**Distance to the site's neighbours and substitution energy for indium-doped crystals**

Below you will find 13 indium-doped crystals. Their distance to the site's neighbours and substitution energy were computed with PBEsol in the unnamed code.

```
crystal    crystal structure                             defect  mean distance to neighbours (Å)  substitution energy (eV)
Sn                    I4/mmm         In-doped, cell of 32 atoms                             3.49                      0.07
GeSn5                     Cm         In-doped, cell of 24 atoms                             2.77                      0.30
W3Si5Ge                 Fmm2         In-doped, cell of 27 atoms                             2.71                      2.31
Si5Sn3                  Amm2         In-doped, cell of 32 atoms                             2.64                      0.20
SiGe3                 Pmn2_1         In-doped, cell of 32 atoms                             2.57                      0.70
GeS2                   I-42d         In-doped, cell of 48 atoms                             2.46                      0.93
MgCN2                   R-3m         In-doped, cell of 64 atoms                             2.37                      4.13
BaHfN2                P4/nmm         In-doped, cell of 32 atoms                             2.26                      5.76
PbO2                    Pbcn         In-doped, cell of 24 atoms                             2.17                     −0.04
ZnH2O2                     –  In-doped, sheet, cell of 45 atoms                             2.17                      0.65
Ba2ZrTiO6               Pmm2         In-doped, cell of 40 atoms                             2.15                      6.49
TiIrO4                  Cmmm         In-doped, cell of 24 atoms                             2.12                     −1.66
CoPtO2                  R-3m         In-doped, cell of 28 atoms                             2.09                      0.76
```

Knowing the substitution energy of one of these crystals tells you little about its distance to the site's neighbours.